Computed defect formation energy and gap between filled and empty levels of point defects in crystals that contain tungsten

The following 7 point defects in crystals that contain tungsten were calculated with r2SCAN+D3(BJ) in VASP. The table gives their defect formation energy and gap between filled and empty levels.

```
crystal     crystal structure                                              defect  defect formation energy (eV)  gap between filled and empty levels (eV)
WMo3Se8                 P-6m2          Se vacancy (site 3 of 4), cell of 35 atoms                          3.19                                       0.3
W2Mo3Se7S3                 Cm   S-on-Mo antisite (next to 6 Se), cell of 30 atoms                          5.20                                       0.2
WMoSeS3                  P3m1    Se-on-S antisite (site 3 of 3), cell of 24 atoms                          0.53                                       1.0
W2SeS3                  P-3m1  W vacancy (next to 3 S and 3 Se), cell of 35 atoms                          5.51                                       0.0
WMo3S8                   Imm2    W-on-Mo antisite (site 1 of 2), cell of 24 atoms                          0.23                                       1.0
WTeSe                  P6_3mc                         W vacancy, cell of 23 atoms                          3.25                                       0.0
WMoSe2S2                 P3m1    S-on-Se antisite (site 3 of 4), cell of 36 atoms                         -0.60                                       0.6
```

The defect formation energy mostly decreases as the gap between filled and empty levels increases, with some exceptions. The tendency does not hold for the Se-on-S antisite in WMoSeS3 and the S-on-Se antisite in WMoSe2S2. Although the Se-on-S antisite in WMoSeS3 has a larger gap between filled and empty levels (1.0 eV against 0.6 eV), its defect formation energy is higher (0.53 eV against -0.60 eV). The energies refer to neutral defects and to exchange of atoms with the pure elements.